The table below lists band gap, maximum zone-centre phonon frequency without LO shift, volume per atom and minimum optical phonon frequency for 12 crystals that contain germanium. All values were calculated at the rVV10 level with the unnamed code.

```
crystal      structure  band gap (eV)  max. phonon at Γ, no LO shift (cm⁻¹)  volume per atom (Å³)  min. optical phonon at Γ (cm⁻¹)
GeS               Pnma           1.33                                 308.2                 22.21                               41
In2GeSb2Te7       P3m1           0.00                                 156.0                 32.33                              -33
GePbC2           P-6m2           0.00                                 737.2                 19.00                             -264
GePbSe3           P3m1           0.00                                 197.1                 26.17                               30
SiGe              P3m1           0.49                                 458.9                 22.30                               64
GeSnTe2         Pmn2_1           0.20                                 164.3                 31.99                               15
GaGe2SbTe5        P3m1           0.00                                 159.9                 29.97                              -52
Ge7SnTe8            Cm           0.54                                 149.8                 29.96                               26
GeBiSbSe4          R3m           0.38                                 194.0                 27.81                               37
CdGeSe3            R3m           0.00                                 197.7                 23.73                              -33
GeSnPb2F8         P4mm           3.42                                 478.6                 15.76                             -150
Sc2GeS4            R3m           0.25                                 348.6                 22.17                               36
```

The largest volume per atom in the table belongs to In2GeSb2Te7 (32.33 Å³), the smallest to GeSnPb2F8 (15.76 Å³). Crystals with a higher maximum zone-centre phonon frequency without LO shift tend to have a smaller volume per atom, though not in every case. The tendency does not hold for GeSnTe2 compared with Ge7SnTe8. With a higher maximum zone-centre phonon frequency without LO shift (164.3 cm⁻¹, against 149.8 cm⁻¹ for Ge7SnTe8), GeSnTe2 has a larger volume per atom, 31.99 Å³ against 29.96 Å³. Following the usual convention, the table reports imaginary phonon frequencies as negative values. A structure with at least one such frequency is not stable in this form.